# Volume per atom, effective electron mass, density and formation energy of crystals that contain zirconium

The 8 crystals that contain zirconium in the table are listed with their volume per atom, effective electron mass, density and formation energy. These were obtained from calculations with r2SCAN in VASP.

\begin{tabular}{lrrrrr}
\hline
crystal & structure & volume per atom (Å³) & electron mass (mₑ) & density (g/cm³) & formation energy (eV/atom) \\
\hline
ZrTiGe2O6 & Pmm2 & 13.3 & 0.441 & 4.8 & -2.39 \\
ZrTiPb2O6 & Amm2 & 13.7 & 0.940 & 7.9 & -2.66 \\
ZrGeO4 & I-4m2 & 12.4 & 0.589 & 5.1 & -2.69 \\
Zr2SiGeO8 & Pmmm & 10.9 & 0.435 & 5.2 & -2.83 \\
KZr2AlO6 & Pmmm & 14.4 & 0.647 & 4.0 & -3.11 \\
SrZr2PbO6 & P4/mmm & 14.4 & 0.824 & 6.6 & -3.15 \\
BaZr2PbO6 & Cmcm & 14.6 & 0.656 & 7.1 & -3.19 \\
Ba3ZrTi2O9 & P4mm & 13.5 & 0.714 & 6.1 & -3.50 \\
\hline
\end{tabular}

The highest density belongs to ZrTiPb2O6 (7.9 g/cm³), the lowest density to KZr2AlO6 (4.0 g/cm³). A higher density generally goes with a larger effective electron mass.

Zr2SiGeO8 and KZr2AlO6 run against this tendency. Zr2SiGeO8 has the higher density, 5.2 g/cm³ against 4.0 g/cm³, but its effective electron mass, 0.435 mₑ, is smaller than the 0.647 mₑ of KZr2AlO6. The 3 crystals that contain lead have a mean density of 7.2 g/cm³. The others have a mean of 5.0 g/cm³.